For 16 crystals that contain oxygen, the band gaps were determined by calculation. The method was r2SCAN and the code was VASP. The geometries used here were obtained from earlier relaxations with PBEsol. The mean atomic mass is not a calculated quantity but follows directly from the chemical formula.

| crystal | structure | mean atomic mass (u) | band gap (eV) |
|---|---|---|---|
| CrAuO2 | C2/m | 70.2 | 1.20 |
| Ba2SrHf3O9 | Cmmm | 69.4 | 4.24 |
| Ba2NbBiO6 | P4/mmm | 67.3 | 0.00 |
| KLaHf2O6 | P4/mmm | 63.1 | 4.05 |
| Hf4TiO10 | C2/m | 61.5 | 2.25 |
| ScRu2BiO6 | P4/mmm | 55.2 | 0.00 |
| Cu3AgO2 | R-3m | 55.1 | 0.92 |
| GeSnCO | R3m | 54.8 | 0.63 |
| CdRh2O4 | spinel | 54.6 | 1.26 |
| Ba2ZnMoO6 | Fm-3m | 53.2 | 2.54 |
| LuZnFeO4 | R3m | 51.5 | 0.00 |
| AlCuW2O8 | P2 | 48.9 | 0.85 |
| Y2AlGaO6 | Cm | 37.1 | 4.57 |
| NaLaTi2O6 | P4/mmm | 35.4 | 2.43 |
| ZrTiO4 | P-4m2 | 33.8 | 2.83 |
| TiVO4 | Pc | 27.1 | 0.00 |

A mean band gap of 3.51 eV is obtained for the 3 crystals that contain hafnium, as opposed to 1.33 eV for the rest of the set. For the crystals listed, knowledge of the band gap gives little indication of the mean atomic mass. Calculations of this sort leave open whether every crystal here can be made, and some remain purely theoretical.